**Table of band gaps: crystals of three elements**

For 7 crystals of three elements, GPAW calculations at the LDA level give the band gaps shown below. The geometries come from an earlier relaxation with r2SCAN+D3(BJ). Mean atomic masses are fixed by the formulas and need no calculation.

| crystal | structure | mean atomic mass (u) | band gap (eV) |
|---|---|---|---|
| Mo2SeS3 | P2_1/m | 61.18 | 0.731 |
| B2PN | Amm2 | 16.65 | 0.890 |
| Zr2Te3Se | P-3m1 | 107.37 | 0.000 |
| Sb4Te3Se3 | P2/m | 110.68 | 0.000 |
| Re4Se5S3 | Cm | 102.99 | 0.000 |
| BaSnF4 | P4/nmm | 55.34 | 3.366 |
| Sn3Se2S4 | C2/m | 71.37 | 0.791 |

As mean atomic mass rises, band gap mostly falls. Against this tendency, the mean atomic mass of BaSnF4 exceeds that of B2PN (55.34 u against 16.65 u), while its band gap is larger: 3.366 eV against 0.890 eV.

LDA usually gives band gaps smaller than those measured.